The rows hold 18 crystals that contain magnesium. Their density of states near the Fermi level, density and Fermi velocity are calculated values, obtained with LDA in VASP.

```
crystal     structure  DOS within 0.2 eV of the Fermi level (states/eV per atom)  density (g/cm³)  mean Fermi velocity (×10⁵ m/s)
MgTi        CsCl type                                                       0.81            3.383                           2.166
YMg         CsCl type                                                       1.21            3.687                           2.940
LuMg        CsCl type                                                       1.16            6.962                           3.482
MgIrAs2           R3m                                                       0.51            6.691                           5.195
LuMg3      Cu3Au type                                                       0.78            4.475                           5.247
MgHfSb2          R-3m                                                       0.33            7.659                           5.986
MgRh        CsCl type                                                       0.61            7.430                           6.103
CaMg2          I4/mmm                                                       0.56            1.864                           6.372
MgTaPt2        P4/mmm                                                       0.37           16.099                           6.592
MgNiSb   half-Heusler                                                       0.45            6.428                           7.114
MgAgSb   half-Heusler                                                       0.16            6.403                           7.249
Mg2Sb    antifluorite                                                       0.65            3.616                           7.817
LiMg2Sn            Cm                                                       0.33            3.498                           8.956
Mg2Zn    antifluorite                                                       0.47            3.024                           9.277
Mg2Cd    antifluorite                                                       0.48            3.770                           9.479
Mg3Cd      Cu3Au type                                                       0.40            3.770                          10.612
MgAl2       CdI2 type                                                       0.36            2.445                          11.637
MgAg3          I4/mmm                                                       0.27            8.856                          12.805
```

No crystal in the table exceeds MgAg3 in Fermi velocity, at 12.805 ×10⁵ m/s. None falls below MgTi, at 2.166 ×10⁵ m/s. Where the Fermi velocity is higher, the density of states near the Fermi level is mostly lower. Exceptions exist. Take Mg2Cd: its Fermi velocity, 9.479 ×10⁵ m/s, is higher than that of MgHfSb2, 5.986 ×10⁵ m/s. Yet its density of states near the Fermi level, 0.48 states/eV per atom, is higher than that of MgHfSb2, 0.33 states/eV per atom.